### Results for crystals of space group Pmn2_1: Young's modulus and lattice parameter a

The table below lists the Young's modulus and lattice parameter a of 7 crystals of space group Pmn2_1, calculated with GFN1-xTB in tblite 0.8.0.

```
crystal      Young's modulus (GPa)   a (Å)
GaInAsP                         73  4.0634
In3AsP2                         56  4.2406
B2PN                           443  2.9039
Ge7Sn                           74  4.1505
GaAlP2                          93  3.9611
Al3Ga3As4P2                     79  3.9975
Al2AsP                          86  3.9295
```

The highest Young's modulus in the table belongs to B2PN (443 GPa), and the lowest to In3AsP2 (56 GPa). Crystals with a higher Young's modulus tend to have a smaller lattice parameter a, although the trend is not strict.

One departure from the trend: Ge7Sn has a higher Young's modulus than GaInAsP (74 GPa versus 73 GPa), while its lattice parameter a is larger (4.1505 Å versus 4.0634 Å). The 4 crystals that contain arsenic have a mean Young's modulus of 74 GPa, against 203 GPa for the others.